Listed below are 14 crystals with the bcc structure with their volume per atom and density, all calculated with PBEsol using the unnamed code.

| crystal | volume per atom (Å³) | density (g/cm³) |
|---|---|---|
| Pb | 30.01 | 11.5 |
| Be | 7.74 | 1.9 |
| Bi | 30.07 | 11.5 |
| Cs | 108.39 | 2.0 |
| Te | 27.09 | 7.8 |
| Lu | 27.89 | 10.4 |
| Ca | 40.46 | 1.6 |
| Se | 19.23 | 6.8 |
| Au | 17.01 | 19.2 |
| Os | 14.36 | 22.0 |
| P | 13.69 | 3.8 |
| Ir | 14.55 | 21.9 |
| C | 6.42 | 3.1 |
| Tl | 28.60 | 11.9 |

The largest volume per atom in the table belongs to Cs, at 108.39 Å³, and the smallest to C, at 6.42 Å³. The table shows no clear relation between the volume per atom and the density. Mean atomic mass divided by volume per atom gives the density. When the mass is in u and the volume in Å³, the density in g/cm³ is this quotient times 1.6605.